Results: mean nearest-neighbour distance, formation energy and band gap of crystals of space group C2/m

The values of mean nearest-neighbour distance, formation energy and band gap shown here for 8 crystals of space group C2/m come from PBE calculations carried out in VASP.

```
crystal	mean nearest-neighbour distance (Å)	formation energy (eV/atom)	band gap (eV)
Ta2NbAlCo8	2.4816	-0.2801	0.0
Nb2As3P	2.5910	-0.5696	0.0
RbYAg8	2.8944	0.0181	0.0
TiTa4NbC4	2.1722	-0.7300	0.0
MnGeS2	2.6160	-0.3500	0.2
ZnGa4CdO8	1.9609	-1.5998	0.8
Al2In2SiO8	1.8837	-2.2149	1.7
HfTi2SiO8	1.8815	-2.9994	1.8
```

- On the whole, crystals with a higher formation energy have a smaller band gap, though the trend is not strict.
- This does not hold for MnGeS2 and TiTa4NbC4. The formation energy of MnGeS2 is higher (-0.3500 eV/atom against -0.7300 eV/atom), but its band gap of 0.2 eV is larger than the 0.0 eV of TiTa4NbC4.
- The 3 crystals that contain oxygen have a mean band gap of 1.4 eV, compared with 0.0 eV for the rest.